## Computed band gap, effective hole mass, mean nearest-neighbour distance and density for a set of crystals that contain zinc

The table below lists the band gap, effective hole mass, mean nearest-neighbour distance and density of 9 crystals that contain zinc. All values were calculated with PBE in VASP 6.6.1. Measured band gaps are usually larger than those calculated with PBE.

| crystal | structure | band gap (eV) | hole mass (mₑ) | mean nearest-neighbour distance (Å) | density (g/cm³) |
|---|---|---|---|---|---|
| ZnTe | P6_3mc | 1.07 | 0.19 | 2.6762 | 5.4 |
| MgZnCdS3 | Cmc2_1 | 1.93 | 0.56 | 2.4293 | 3.6 |
| ZnCd5S6 | Cm | 1.12 | 0.30 | 2.4797 | 4.5 |
| Zn4CdTe4S | Imm2 | 0.88 | 0.19 | 2.5709 | 5.3 |
| Mg4ZnCd3Se3S5 | Cm | 1.76 | 0.57 | 2.4828 | 3.7 |
| Sc3Zn2InO8 | Cm | 2.23 | 1.05 | 2.0453 | 4.7 |
| SrMgZnN2 | P2/c | 1.05 | 0.36 | 2.2593 | 4.8 |
| Mg2Zn2TeS3 | P3m1 | 0.37 | 0.41 | 2.4537 | 3.5 |
| K2ZnSiSe4 | I-4 | 2.20 | 0.74 | 2.5900 | 3.5 |

When the crystals are compared in pairs, the one with the larger band gap usually also has the larger effective hole mass. Not all crystals follow the trend, as ZnTe and Mg2Zn2TeS3 show. The band gap is larger for ZnTe (1.07 eV versus 0.37 eV), but the effective hole mass of ZnTe, 0.19 mₑ, is smaller than that of Mg2Zn2TeS3, 0.41 mₑ. When the mean effective hole mass is taken separately, 0.26 mₑ is obtained for the 3 crystals that contain tellurium and 0.60 mₑ for the others.